**Table of elastic constant C11, volume per atom and longitudinal speed of sound for crystals of space group I4/m**

Here I have collected elastic constant C11, volume per atom and longitudinal speed of sound for 12 crystals of space group I4/m. All values were calculated with PET-OMat-S, using UPET.

```
crystal     C11 (GPa)  volume per atom (Å³)  longitudinal speed of sound (km/s)
In2Te5           30.2                 36.89                               2.475
Ba2CuMoSe6      113.3                 26.67                               3.409
Sc5As4Se        174.6                 20.65                               5.616
Ba2LaVO6        180.0                 15.62                               5.362
CrPt4           301.9                 15.05                               4.151
CrPd4           195.2                 15.03                               4.432
ZrO2            121.0                 14.87                               5.230
Nb4C5           443.4                 12.27                               8.150
Fe4Ni           242.8                 11.57                               5.469
Nb5CN4          490.3                 11.17                               7.460
CrNi4           323.6                 10.79                               6.256
HfV4N5          457.6                  9.56                               7.541
```

Crystals with a higher elastic constant C11 tend to have a smaller volume per atom, though not in every case. The tendency does not hold for Ba2LaVO6 and ZrO2. Although Ba2LaVO6 has the higher elastic constant C11, 180.0 GPa compared with 121.0 GPa, its volume per atom of 15.62 Å³ is larger than the 14.87 Å³ of ZrO2.